# Mean nearest-neighbour distance and surface energy of films that contain carbon from calculation

For 7 films that contain carbon, the following table gives the mean nearest-neighbour distance and surface energy. These values come from calculations with SevenNet-0, carried out in SevenNet.

```
crystal,crystal structure,film,mean nearest-neighbour distance (Å),surface energy (J/m²)
Mg3NiC4(010),Immm,10.8 Å,1.75,0.910
ZrCoBC(100),P4/nmm,8.4 Å,1.84,2.248
Ti2Nb3CN4(010),Immm,6.5 Å,2.11,1.042
ZrNbCN(11-20),R3m,8.0 Å,2.14,2.101
MoC(10-10),NiAs type,10.1 Å,2.15,2.157
Ta4C5(001),I4/m,8.8 Å,2.16,1.879
TaNbC2(10-10),P-3m1,8.1 Å,2.21,2.086
```

ZrCoBC(100) stands out with a surface energy of 2.248 J/m², the highest in the table, while the surface energy of Mg3NiC4(010), at 0.910 J/m², is the lowest. Comparing the surface energy with the mean nearest-neighbour distance across the table, we find no consistent pattern connecting them.